### Crystals that contain cobalt, calculated Poisson's ratio, bulk modulus and transverse speed of sound

The Poisson's ratio, bulk modulus and transverse speed of sound below were calculated for 13 crystals that contain cobalt with MACE-MPA-0, using MACE 0.3.16.

| crystal | Poisson's ratio | bulk modulus (GPa) | transverse speed of sound (km/s) |
|---|---|---|---|
| Al2CoNi (P2/m) | 0.322 | 145.2 | 3.18 |
| CoIrSi2 (Pmc2_1) | 0.301 | 187.1 | 2.96 |
| Mg2Co3Pd3C2 (P-4m2) | 0.336 | 142.0 | 2.62 |
| CoPt2Si6 (Immm) | 0.407 | 149.7 | 1.99 |
| MgCo2O4 (spinel) | 0.318 | 149.7 | 3.56 |
| CoRu7 (P-6m2) | 0.251 | 321.6 | 4.05 |
| FeCo4CuS8 (F-43m) | 0.309 | 131.4 | 3.41 |
| Li4CoCuO4 (P2/m) | 0.260 | 82.4 | 3.59 |
| AlCoNi (P3m1) | 0.309 | 157.1 | 3.20 |
| Fe4CoNi4Pt (Pm) | 0.313 | 183.1 | 2.81 |
| CoIrSi2 (P2_1) | 0.321 | 267.7 | 3.22 |
| Sc2GaCo (P4/mmm) | 0.273 | 87.7 | 2.97 |
| CoW7 (Im-3m) | 0.326 | 302.6 | 2.58 |

Crystals with a higher transverse speed of sound mostly have a lower Poisson's ratio. Against this tendency, the transverse speed of sound of MgCo2O4 exceeds that of Sc2GaCo (3.56 km/s against 2.97 km/s), while its Poisson's ratio is higher: 0.318 against 0.273. Averaged over the 3 crystals that contain silicon, the Poisson's ratio is 0.343. Over the remaining crystals it is 0.302. The highest Poisson's ratio belongs to CoPt2Si6 (0.407), the lowest to CoRu7 (0.251).